### Crystals that contain silicon compared by Fermi velocity and density of states near the Fermi level

The table below gives the calculated Fermi velocity and density of states near the Fermi level of 13 crystals that contain silicon, obtained with LDA in ABINIT. The geometries used here come from an earlier relaxation with PBE. Note on the columns: the mean atomic mass is taken from the formula, not calculated.

| crystal | mean Fermi velocity (×10⁵ m/s) | DOS within 0.2 eV of the Fermi level (states/eV per atom) | mean atomic mass (u) |
|---|---|---|---|
| SiBC (P-6m2) | 12.54 | 0.21 | 16.97 |
| SiC (WC type) | 10.69 | 0.29 | 20.05 |
| TaSi2 (I4/mmm) | 7.34 | 0.29 | 79.04 |
| NbSi2 (I4/mmm) | 6.66 | 0.32 | 49.69 |
| SrSi2 (I4/mmm) | 5.15 | 0.44 | 47.93 |
| SiC (rock salt) | 5.08 | 0.15 | 20.05 |
| HfSi (Cmmm) | 4.90 | 0.47 | 103.29 |
| ZrSi (Cmmm) | 4.28 | 0.48 | 59.65 |
| TiSi (Cmmm) | 4.26 | 0.60 | 37.98 |
| IrMoSi (half-Heusler) | 3.74 | 0.75 | 105.42 |
| PtMoSi (half-Heusler) | 2.39 | 1.32 | 106.37 |
| NiMoSi (half-Heusler) | 1.91 | 1.41 | 60.91 |
| CoMoSi (half-Heusler) | 1.75 | 1.55 | 60.99 |

At the top end, SiBC reaches a Fermi velocity of 12.54 ×10⁵ m/s, and at the bottom end CoMoSi has 1.75 ×10⁵ m/s. In most cases a crystal with a higher density of states near the Fermi level has a lower Fermi velocity.

Not every pair fits. SiC (WC type) has a density of states near the Fermi level of 0.29 states/eV per atom and SiC (rock salt) one of 0.15 states/eV per atom, yet the Fermi velocity of SiC (WC type) (10.69 ×10⁵ m/s) is higher than that of SiC (rock salt) (5.08 ×10⁵ m/s). Averaged over the 3 crystals that contain carbon, the Fermi velocity is 9.44 ×10⁵ m/s. For the others it is 4.24 ×10⁵ m/s. In TiSi 4.26 ×10⁵ m/s, ZrSi 4.28 ×10⁵ m/s, HfSi 4.90 ×10⁵ m/s, where one element moves down its group, the Fermi velocity goes up at every step.